### Data on crystals that contain gallium: mean nearest-neighbour distance, density and formation energy

The following data cover 10 crystals that contain gallium. Their mean nearest-neighbour distance, density and formation energy were calculated with WC, using SIESTA. The mean atomic mass is not a calculated result but follows from the formula.

| crystal | structure | mean nearest-neighbour distance (Å) | density (g/cm³) | formation energy (eV/atom) | mean atomic mass (u) |
|---|---|---|---|---|---|
| GaGeBiSe4 | I-4m2 | 2.72 | 6.4 | −0.23 | 95.32 |
| GaSn2N | P6_3/mmc | 2.62 | 7.0 | 0.18 | 80.29 |
| SrGaCuP2 | I-4m2 | 2.59 | 5.0 | −0.60 | 56.57 |
| GaCu6Sn | P-6m2 | 2.57 | 9.1 | −0.04 | 71.21 |
| Ga5Sb2As3 | Imm2 | 2.50 | 5.3 | −0.23 | 81.69 |
| AlGaNi2 | Heusler | 2.49 | 7.5 | −0.53 | 53.52 |
| Al3GaFeNi3 | P4mm | 2.48 | 6.7 | −0.50 | 47.82 |
| Al3Ga2InAs5P | Cm | 2.45 | 4.3 | −0.38 | 61.73 |
| AlGaCu2S4 | I-4 | 2.29 | 3.9 | −0.74 | 44.00 |
| GaIn2SbN2 | P3m1 | 2.20 | 6.6 | −0.09 | 74.86 |

The highest formation energy in the table belongs to GaSn2N, at 0.18 eV/atom, and the lowest to AlGaCu2S4, at −0.74 eV/atom. On the whole, a higher mean atomic mass goes with a higher formation energy. GaGeBiSe4 is an exception: its mean atomic mass is higher than that of GaCu6Sn (95.32 u against 71.21 u), yet its formation energy is lower (−0.23 eV/atom against −0.04 eV/atom).

The calculations do not indicate whether all the crystals can be prepared, and some have so far existed only on paper.